# Formation energy and volume per atom of crystals that contain sulfur

Below are calculated values of the formation energy and volume per atom for 8 crystals that contain sulfur. The method throughout was MACE-MPA-0, run in MACE 0.3.16.

| crystal | structure | formation energy (eV/atom) | volume per atom (Å³) |
|---|---|---|---|
| Sn2TeS | P4/mmm | -0.289 | 29.130 |
| ZnHg3S4 | P-43m | -0.293 | 25.175 |
| Sn2SeS3 | R-3m | -0.383 | 24.790 |
| MgCd2HgS4 | P1 | -0.711 | 25.693 |
| Zn3Se2S | I-4m2 | -0.746 | 22.529 |
| ZnS | wurtzite | -0.812 | 20.273 |
| TiCrS2 | P-3m1 | -0.958 | 15.269 |
| Li2SO | P6_3mc | -1.220 | 12.563 |

There is a general tendency in the table for a higher formation energy to go with a larger volume per atom, although it does not hold for every pair. It does not hold for ZnHg3S4 against MgCd2HgS4: formation energy -0.293 eV/atom against -0.711 eV/atom, but volume per atom 25.175 Å³ against 25.693 Å³, so the volume per atom of ZnHg3S4 is smaller. For formation energy, the extremes are Sn2TeS at -0.289 eV/atom and Li2SO at -1.220 eV/atom, the former being the highest and the latter the lowest in the set.